Crystals that contain germanium: volume per atom, formation energy and density

This table gathers calculated volume per atom, formation energy and density for 12 crystals that contain germanium. The calculations were done in Quantum ESPRESSO with rev-vdW-DF2.

| crystal | structure | volume per atom (Å³) | formation energy (eV/atom) | density (g/cm³) |
|---|---|---|---|---|
| Sc4GeTe6S | P-3m1 | 27.639 | -1.122 | 5.3 |
| GeSn3C2 | P3m1 | 20.067 | 0.729 | 6.2 |
| GeSn4C3 | Pmm2 | 19.132 | 0.840 | 6.3 |
| Ga2Ge2S5 | P-3m1 | 19.360 | -0.502 | 4.2 |
| TaGeSnC | P3m1 | 19.620 | 0.591 | 8.1 |
| Sc3GeSbSe7 | P3m1 | 24.524 | -1.152 | 5.0 |
| ZnGeSeS | Amm2 | 20.256 | -0.268 | 5.1 |
| CaZnGeSb2 | P-6m2 | 28.511 | -0.264 | 4.9 |
| Sc2GeTe2S2 | R3m | 26.070 | -0.551 | 4.4 |
| GePb8C7 | P3m1 | 20.283 | 1.336 | 9.3 |
| GaInGe2S5 | P3m1 | 20.374 | -0.489 | 4.4 |
| Ge2SbTe2I3 | Cmcm | 32.525 | -0.284 | 5.8 |

On the whole, the density goes up with the formation energy: where the formation energy is higher, the density tends to be higher too. Ga2Ge2S5 and Sc3GeSbSe7 go against this. Although Ga2Ge2S5 has the higher formation energy of the two, -0.502 eV/atom against -1.152 eV/atom, its density is lower, 4.2 g/cm³ against 5.0 g/cm³.